## Calculated formation energy, volume per atom and density of crystals that contain antimony

This table holds calculated formation energy, volume per atom and density for 13 crystals that contain antimony. The method was AM05, run in Quantum ESPRESSO.

| crystal | formation energy (eV/atom) | volume per atom (Å³) | density (g/cm³) |
|---|---|---|---|
| Ca3SbAs (Pm-3m) | -0.88 | 32.082 | 3.28 |
| BaLiSb (P-6m2) | -0.89 | 31.259 | 4.71 |
| In4SbAsP2 (P-42m) | -0.15 | 28.495 | 5.23 |
| ZrCoSb (half-Heusler) | -0.79 | 18.109 | 8.31 |
| Zn3SbAs (Pm-3m) | 0.44 | 21.668 | 6.02 |
| Al4SbAs3 (P3m1) | -0.29 | 24.490 | 3.85 |
| VRuSb (half-Heusler) | -0.18 | 17.696 | 8.56 |
| BaCaLi2Sb2 (P-3m1) | -0.94 | 27.281 | 4.41 |
| Ga4SbAsP2 (P-42m) | -0.27 | 22.823 | 4.89 |
| Ta6AuSb (Pm-3) | -0.07 | 17.699 | 16.47 |
| Ta3Sb (Pm-3n) | -0.16 | 17.966 | 15.36 |
| VFeSb (half-Heusler) | -0.24 | 15.530 | 8.15 |
| In3Sb2As (I-4m2) | -0.12 | 32.648 | 5.62 |

Where the density is higher, the volume per atom is mostly smaller. In3Sb2As and Al4SbAs3 break the tendency. With 5.62 g/cm³, the density of In3Sb2As is higher than the 3.85 g/cm³ of Al4SbAs3. Its volume per atom, 32.648 Å³, is larger than the 24.490 Å³ of Al4SbAs3.

The atoms of In3Sb2As take more room than those of Al4SbAs3. In3Sb2As is still denser. The reason is mass. Its mean atomic mass is 110.48 u, while that of Al4SbAs3 is 56.81 u. Density is mass per atom over volume per atom, so the heavier atoms win. Another counterexample is Ta3Sb compared with VFeSb. Ta3Sb has the higher density (15.36 g/cm³ vs. 8.15 g/cm³). Its volume per atom is larger (17.966 Å³ vs. 15.530 Å³). Density is mean atomic mass divided by volume per atom. Ta3Sb has the larger volume per atom. Its mean atomic mass is also higher, 166.15 u against 76.18 u for VFeSb. The mass difference is large enough to make Ta3Sb the denser crystal. Averaged over the 6 crystals that contain arsenic, the volume per atom is 27.034 Å³. Averaged over the others, it is 20.791 Å³. The volume per atom is largest for In3Sb2As and smallest for VFeSb. The values are 32.648 Å³ and 15.530 Å³.